Calculations with r2SCAN in VASP provide the maximum shift of a host atom and gap between filled and empty levels of the 14 point defects in crystals that contain selenium shown in the table below.

| crystal | crystal structure | defect | max. shift of a host atom (Å) | gap between filled and empty levels (eV) |
|---|---|---|---|---|
| Tl3AsSe3 | R3m | Se-on-As antisite, cell of 28 atoms | 0.149 | 0.000 |
| CdSe | zinc blende | Cd interstitial, cell of 33 atoms | 0.222 | 0.658 |
| ZrSnSe2S2 | Cm | Sn-on-Zr antisite (site 2 of 2), cell of 24 atoms | 0.165 | 0.400 |
| Cd4Hg2SeS5 | P3m1 | Ne interstitial, cell of 37 atoms | 0.191 | 0.332 |
| Pb3TeSe2 | Immm | Te vacancy, cell of 29 atoms | 0.248 | 0.309 |
| PbSe | rock salt | Se-on-Pb antisite, cell of 32 atoms | 0.010 | 0.000 |
| GeSnTeSe | R3m | Ge vacancy, cell of 27 atoms | 0.126 | 0.000 |
| NaAgSe | P4/nmm | Ag-on-Na antisite, cell of 24 atoms | 0.120 | 0.386 |
| Pb2TeSe | Cm | Te-on-Pb antisite (site 5 of 6), cell of 24 atoms | 0.373 | 0.000 |
| BiSbTe2Se | – | Se-on-Sb antisite (next to 1 Se and 5 Te), sheet, cell of 20 atoms | 0.751 | 0.000 |
| Hf2Sn2SeS7 | Cm | Sn-on-Hf antisite, cell of 24 atoms | 0.126 | 0.707 |
| GeSn2Te2Se | P3m1 | Se interstitial, cell of 25 atoms | 0.903 | 0.291 |
| Zn4Te2SeS | P3m1 | Zn vacancy (next to 3 S and 1 Te), cell of 31 atoms | 0.241 | 0.000 |
| Cd2PbTe2Se | Cm | Te vacancy (site 4 of 4), cell of 35 atoms | 0.972 | 1.062 |

The 3 crystals that contain cadmium have a mean gap between filled and empty levels of 0.684 eV, compared with 0.190 eV for the remainder. In these data, knowledge of the maximum shift of a host atom gives little indication of the gap between filled and empty levels.